This table collects calculated maximum zone-centre phonon frequency without LO shift and minimum optical phonon frequency for 10 crystals that contain nitrogen. The calculations used MACE-MPA-0 and were carried out in MACE 0.3.16.

```json
[
  {"crystal": "WPN3", "structure": "Amm2", "max. phonon at Γ, no LO shift (cm⁻¹)": 985.3, "min. optical phonon at Γ (cm⁻¹)": 68.5},
  {"crystal": "La3Al3N2O6", "structure": "Cm", "max. phonon at Γ, no LO shift (cm⁻¹)": 889.9, "min. optical phonon at Γ (cm⁻¹)": -92.0},
  {"crystal": "CdGeN2", "structure": "P3m1", "max. phonon at Γ, no LO shift (cm⁻¹)": 737.7, "min. optical phonon at Γ (cm⁻¹)": 67.3},
  {"crystal": "Hf3Ge3N8", "structure": "R-3m", "max. phonon at Γ, no LO shift (cm⁻¹)": 731.0, "min. optical phonon at Γ (cm⁻¹)": -26.4},
  {"crystal": "HfTi3C2N2", "structure": "Pmmm", "max. phonon at Γ, no LO shift (cm⁻¹)": 717.2, "min. optical phonon at Γ (cm⁻¹)": 151.5},
  {"crystal": "Al2Ga3As2N3", "structure": "R3m", "max. phonon at Γ, no LO shift (cm⁻¹)": 627.1, "min. optical phonon at Γ (cm⁻¹)": 40.9},
  {"crystal": "Li3FeN2", "structure": "Ibam", "max. phonon at Γ, no LO shift (cm⁻¹)": 530.0, "min. optical phonon at Γ (cm⁻¹)": 136.9},
  {"crystal": "HfTiCrN3", "structure": "P3m1", "max. phonon at Γ, no LO shift (cm⁻¹)": 481.2, "min. optical phonon at Γ (cm⁻¹)": 96.2},
  {"crystal": "Sr4N2O", "structure": "I4/mmm", "max. phonon at Γ, no LO shift (cm⁻¹)": 435.6, "min. optical phonon at Γ (cm⁻¹)": -80.1},
  {"crystal": "Ba6SiTeN2", "structure": "P-6m2", "max. phonon at Γ, no LO shift (cm⁻¹)": 341.9, "min. optical phonon at Γ (cm⁻¹)": -50.9}
]
```

Of the crystals in the table, HfTi3C2N2 has the highest minimum optical phonon frequency, at 151.5 cm⁻¹, and La3Al3N2O6 has the lowest minimum optical phonon frequency, at -92.0 cm⁻¹. Sorting by maximum zone-centre phonon frequency without LO shift does not produce any recognizable order in the minimum optical phonon frequency. Despite a similar maximum zone-centre phonon frequency without LO shift of 731.0 cm⁻¹ for Hf3Ge3N8 and 717.2 cm⁻¹ for HfTi3C2N2, the two differ in minimum optical phonon frequency: -26.4 cm⁻¹ against 151.5 cm⁻¹.

The table reports imaginary phonon frequencies as negative values. A structure with one or more of these is not stable in this form.